This table holds the effective electron mass, minimum direct gap, effective hole mass and mean nearest-neighbour distance for 7 crystals that contain boron. None of it is measured: the numbers were computed with LDA, using GPAW 26.7.0.

\begin{tabular}{lrrrrr}
\hline
crystal & structure & electron mass (mₑ) & minimum direct gap (eV) & hole mass (mₑ) & mean nearest-neighbour distance (Å) \\
\hline
InBN2 & P-4m2 & 0.2 & 0.9 & 0.34 & 1.759 \\
GaBSbAs & R3m & 0.3 & 0.8 & 0.15 & 2.204 \\
GaBAsP & R3m & 0.3 & 1.2 & 0.22 & 2.081 \\
Al2BP3 & I-4m2 & 0.3 & 0.8 & 0.33 & 2.188 \\
AlB3P4 & P-43m & 0.3 & 0.9 & 0.30 & 2.037 \\
GaBS2 & P-6m2 & 0.5 & 2.2 & 0.73 & 2.065 \\
BN & R3m & 0.5 & 4.6 & 0.88 & 1.437 \\
\hline
\end{tabular}

Crystals with a larger effective hole mass tend to have a smaller mean nearest-neighbour distance, though this is a tendency and not a strict rule. For Al2BP3 and GaBAsP the rule breaks down. The effective hole mass is 0.33 mₑ for Al2BP3 and 0.22 mₑ for GaBAsP, while the mean nearest-neighbour distance is 2.188 Å for Al2BP3 and 2.081 Å for GaBAsP, so the mean nearest-neighbour distance of Al2BP3 is larger. The largest mean nearest-neighbour distance belongs to GaBSbAs, with 2.204 Å, and the smallest mean nearest-neighbour distance to BN, with 1.437 Å.